We calculated minimum direct gap, surface energy and electron affinity for 14 films that contain cadmium. The method was PBEsol. The program was VASP. The results are listed below.

| crystal | crystal structure | film | minimum direct gap (eV) | surface energy (J/m²) | electron affinity (eV) |
|---|---|---|---|---|---|
| Zn2CdHgS4(010) | Cm | 3.9 Å | 2.4 | 0.28 | 3.8 |
| MgCdSe2(010) | Pmn2_1 | 8.5 Å | 2.1 | 0.35 | 4.1 |
| MgCdTeS(11-20) | P3m1 | 6.5 Å | 2.1 | 0.32 | 3.8 |
| Cd3HgTe4(010) | Cm | 4.6 Å | 2.1 | 0.20 | 3.4 |
| CdS(10-10) | wurtzite | 3.6 Å | 2.0 | 0.32 | 3.7 |
| MgCd2HgSe4(010) | Cm | 4.3 Å | 1.9 | 0.29 | 3.9 |
| ZnCd2Te2Se(11-20) | P3m1 | 6.6 Å | 1.5 | 0.31 | 3.9 |
| ZnCd2HgO4(11-20) | P3m1 | 3.5 Å | 1.5 | 0.40 | 4.2 |
| CdTe(110) | zinc blende | 13.9 Å | 1.2 | 0.27 | 4.0 |
| Cd2TeSe(100) | P4/nmm | 8.3 Å | 0.9 | 0.18 | 3.9 |
| CdHg4Te5(100) | I-4m2 | 6.9 Å | 0.8 | 0.22 | 4.1 |
| Cd2AsCl(11-20) | P3m1 | 8.8 Å | 0.7 | 0.15 | 4.5 |
| Li2CdGe2Sn(11-20) | R3m | 4.5 Å | 0.4 | 0.56 | 3.6 |
| CdPb4Te4S(11-20) | R3m | 6.6 Å | 0.3 | 0.44 | 4.3 |

The surface energy ranges from 0.15 J/m² for Cd2AsCl(11-20) to 0.56 J/m² for Li2CdGe2Sn(11-20). The surface energies and the minimum direct gaps in this table are not clearly related.